# Formation energies of crystals that contain niobium

The formation energies given here for 14 crystals that contain niobium came from r2SCAN calculations run in GPAW. The column of mean atomic mass was derived from the chemical formula alone and was not calculated.

| crystal | mean atomic mass (u) | formation energy (eV/atom) |
|---|---|---|
| TaNb2CoRu8 (Cm) | 102.85 | −0.1427 |
| TaNb2MoAs4 (Pmm2) | 95.30 | −0.6288 |
| NbMo2 (P-3m1) | 94.94 | −0.0906 |
| Nb3Ga (Pm-3n) | 87.11 | −0.2391 |
| NbAs2 (C2/m) | 80.92 | −0.6239 |
| Zr2Hf2NbC3N2 (Imm2) | 69.64 | −1.3817 |
| TaNb5N6 (Amm2) | 60.79 | −1.3447 |
| TiTaNbN3 (C2/m) | 60.62 | −1.3668 |
| Zr4HfNbN6 (Cm) | 60.03 | −1.8087 |
| ZrNb3C2N2 (P-3m1) | 52.75 | −1.0851 |
| HfNb3O8 (C222) | 48.77 | −2.9034 |
| Sr2NbAlO6 (Fm-3m) | 39.11 | −3.2922 |
| Nb2MoB6 (R-3m) | 38.51 | −0.5917 |
| NbSiO4 (P2) | 30.83 | −2.6113 |

A higher formation energy tended to go with a higher mean atomic mass in this table. An example that did not follow was Nb2MoB6 against Zr2Hf2NbC3N2. The formation energy was −0.5917 eV/atom for Nb2MoB6 and −1.3817 eV/atom for Zr2Hf2NbC3N2, yet the mean atomic mass of Nb2MoB6 (38.51 u) was lower than that of Zr2Hf2NbC3N2 (69.64 u).

Of all entries, NbMo2 had the highest formation energy, at −0.0906 eV/atom, and Sr2NbAlO6 the lowest, at −3.2922 eV/atom. Of the crystals in the table, 3 contain oxygen. Their mean formation energy was −2.9356 eV/atom, against −0.8458 eV/atom for the others.